For 9 crystals that contain cobalt, PBEsol calculations in the unnamed code yield the volume per atom, Fermi velocity, degree of spin polarisation near the Fermi level and density of states near the Fermi level shown in the table.

| crystal | volume per atom (Å³) | mean Fermi velocity (×10⁵ m/s) | degree of spin polarisation (%) | DOS within 0.2 eV of the Fermi level (states/eV per atom) |
|---|---|---|---|---|
| AlFeCo2 (Heusler) | 11.1 | 6.00 | 54.8 | 0.28 |
| Fe2CoSi (F-43m) | 10.6 | 4.07 | 47.2 | 0.41 |
| Al2Co (CdI2 type) | 13.3 | 4.60 | 3.4 | 0.61 |
| Co3W (Cu3Au type) | 11.2 | 2.33 | 5.9 | 0.77 |
| GaFe2Co (F-43m) | 11.2 | 2.49 | 34.3 | 0.78 |
| CoCuAg (P3m1) | 13.0 | 3.69 | 64.0 | 0.86 |
| AlCo (R-3m) | 11.9 | 3.45 | 26.8 | 0.90 |
| CoRh (R-3m) | 12.2 | 3.47 | 12.9 | 1.27 |
| CoPt2Rh (C2/m) | 13.7 | 2.99 | 13.7 | 1.42 |

The volume per atom and the density of states near the Fermi level mostly increase together across the table. Compare Al2Co and AlCo. The volume per atom of Al2Co is larger, 13.3 Å³ against 11.9 Å³, yet its density of states near the Fermi level of 0.61 states/eV per atom is lower than the 0.90 states/eV per atom of AlCo. AlFeCo2 and GaFe2Co have nearly the same volume per atom, 11.1 Å³ and 11.2 Å³, but clearly different densities of states near the Fermi level, 0.28 states/eV per atom and 0.78 states/eV per atom.